Computed band gap, work function and energy above the bulk for a set of sheets that contain antimony

For 7 sheets that contain antimony, the band gap, work function and energy above the bulk were calculated with PBE+D3(BJ) using GPAW 26.7.0, and the results are given below.

```
crystal	form	band gap (eV)	work function (eV)	energy above the bulk (J/m²)
TaSbSe4	single layer	0.000	5.4	0.450
Cu2Sb2Se5	2 layers	0.000	4.9	0.462
NbSbSe4	3 layers	0.000	5.3	0.463
VSbSe4	single layer	0.000	5.3	0.500
SrSbSe2F	2 layers	0.000	4.8	0.626
In2BiSb	single layer	0.000	4.4	0.848
InSb	3 layers	0.000	4.6	0.873
```

At the upper end of the range of energy above the bulk lies InSb with 0.873 J/m². At the lower end lies TaSbSe4 with 0.450 J/m². In general, a higher energy above the bulk goes with a smaller work function in this table, although the relation does not hold for every pair. Against this tendency, the work function of VSbSe4 (5.3 eV) is larger than that of Cu2Sb2Se5 (4.9 eV), even though the energy above the bulk of VSbSe4 (0.500 J/m²) is higher than that of Cu2Sb2Se5 (0.462 J/m²).